# Results for crystals of two elements: linear thermal expansion coefficient at 300 K, heat capacity at 300 K and longitudinal speed of sound

Calculated linear thermal expansion coefficient at 300 K, heat capacity at 300 K and longitudinal speed of sound are given for 8 crystals of two elements. The calculations used r2SCAN and were run in VASP.

```
crystal             linear thermal expansion at 300 K (×10⁻⁶/K)  isobaric heat capacity at 300 K (J/(K·mol of atoms))  longitudinal speed of sound (km/s)
HfSe (WC type)                                              7.8                                                  23.9                                 4.8
GaAs (zinc blende)                                          6.3                                                  23.3                                 5.0
GeC (zinc blende)                                           3.4                                                  16.3                                 8.4
MnSi (CsCl type)                                           10.2                                                  22.6                                 8.1
V2Sn (I4/mmm)                                               8.6                                                  23.7                                 5.8
TiSi (Cmcm)                                                 7.8                                                  21.4                                 8.1
NbPt (Pmma)                                                 8.1                                                  24.8                                 5.2
ZrS2 (Fd-3m)                                               10.0                                                  22.7                                 4.8
```

In general, the heat capacity at 300 K is lower where the longitudinal speed of sound is higher. The relation is a tendency, not a rule. The tendency does not hold for NbPt compared with ZrS2. With a higher longitudinal speed of sound (5.2 km/s, against 4.8 km/s for ZrS2), NbPt has a higher heat capacity at 300 K, 24.8 J/(K·mol of atoms) against 22.7 J/(K·mol of atoms).